We now look at 10 films that contain zinc. Their electron affinity, band gap and ionisation energy, as given below, come from PBEsol+D3(BJ) calculations carried out in SIESTA. All structures had first been relaxed with PBE, and the calculations were then done on those structures.

| crystal | crystal structure | film | electron affinity (eV) | band gap (eV) | ionisation energy (eV) |
|---|---|---|---|---|---|
| Mg2ZnO3(010) | Immm | 6.4 Å | 2.4 | 2.517 | 4.9 |
| Zn5TeSeS3(100) | Imm2 | 8.0 Å | 3.5 | 1.648 | 5.1 |
| Zn3GeO4(11-20) | R3m | 8.5 Å | 4.5 | 0.995 | 5.5 |
| ZnSiN2(11-20) | R3m | 6.2 Å | 4.2 | 1.469 | 5.7 |
| MgZn2CdO4(11-20) | P3m1 | 8.4 Å | 4.4 | 1.350 | 5.8 |
| MgZn3O4(11-20) | P3m1 | 6.6 Å | 4.0 | 1.919 | 5.9 |
| Zn3HgS4(010) | Cm | 5.9 Å | 3.5 | 2.410 | 5.9 |
| Zn3Se2S(11-20) | P3m1 | 8.0 Å | 3.7 | 2.240 | 6.0 |
| ZnS(11-20) | R3m | 5.8 Å | 3.1 | 2.972 | 6.1 |
| MgZn3Se2S2(11-20) | P3m1 | 4.0 Å | 3.1 | 3.228 | 6.3 |

For the electron affinity, the two extremes are Zn3GeO4(11-20), at 4.5 eV, and Mg2ZnO3(010), at 2.4 eV. There is a general tendency for the band gap to be smaller in crystals whose electron affinity is larger. Not every pair follows this. Although Zn3Se2S(11-20) has a larger electron affinity than Zn5TeSeS3(100) (3.7 eV against 3.5 eV), its band gap is larger (2.240 eV against 1.648 eV).